Effective hole mass, effective electron mass and band gap computed for a set of crystals that contain phosphorus

The values of effective hole mass, effective electron mass and band gap shown here for 7 crystals that contain phosphorus were obtained from calculations with r2SCAN, run in GPAW 26.7.0. Structural relaxation was carried out in advance with PBEsol, and the values were calculated for those structures.

\begin{tabular}{lrrrr}
\hline
crystal & structure & hole mass (mₑ) & electron mass (mₑ) & band gap (eV) \\
\hline
Ga5InP6 & Pmm2 & 0.27 & 0.32 & 1.7 \\
GaIn3P4 & Pmm2 & 0.19 & 0.09 & 1.3 \\
AlIn3As2P2 & Fmm2 & 0.18 & 0.09 & 1.1 \\
GaIn3P4 & R3m & 0.19 & 0.11 & 0.9 \\
OsAsP & P2/m & 0.32 & 0.75 & 0.8 \\
AlBP2 & R3m & 0.35 & 0.32 & 0.7 \\
GaAsP2Se6 & P2\_1 & 0.65 & 0.71 & 0.6 \\
\hline
\end{tabular}

- On the whole, band gap and effective hole mass move in opposite directions here: where the band gap is larger, the effective hole mass is mostly smaller.
- The tendency does not hold for Ga5InP6 and AlIn3As2P2. Although the band gap of Ga5InP6 is larger (1.7 eV compared with 1.1 eV), its effective hole mass of 0.27 mₑ is larger than the 0.18 mₑ of AlIn3As2P2.
- The mean band gap is 1.2 eV for the 4 crystals that contain indium and 0.7 eV for all other entries.